For 9 crystals that contain cadmium, we calculated band gaps with HSE06, using VASP. The results are given in the following table. Before these calculations, all structures were relaxed with PBE. The mean atomic mass listed in the table is not a calculated result. It follows directly from the chemical formula.

| crystal | band gap (eV) | mean atomic mass (u) |
|---|---|---|
| KCdF3 (cubic perovskite) | 5.051 | 41.7 |
| CdF2 (P4_2/mnm) | 4.942 | 50.1 |
| CdSeO4 (Cmcm) | 3.562 | 42.6 |
| ZnCdSeS (R3m) | 1.593 | 72.2 |
| Mn2ZnCdTe4 (Pm) | 1.518 | 99.8 |
| MgCd2Te2Se (P3m1) | 1.349 | 97.2 |
| CdSnSe2 (P3m1) | 1.213 | 97.3 |
| CdHgS2 (P-4m2) | 1.161 | 94.3 |
| Cd4Te2SeS (P3m1) | 0.920 | 102.0 |

Among these crystals, KCdF3 has the largest band gap (5.051 eV), while Cd4Te2SeS has the smallest (0.920 eV). The mean atomic mass and the band gap tend to move in opposite directions: a higher mean atomic mass usually comes with a smaller band gap. Against this trend, Mn2ZnCdTe4 has a higher mean atomic mass than CdHgS2 (99.8 u versus 94.3 u), and still the band gap of Mn2ZnCdTe4 is larger: 1.518 eV against 1.161 eV. If the table is split into the 3 crystals that contain sulfur and the remainder, the mean band gap is 1.225 eV in the first group and 2.939 eV in the second.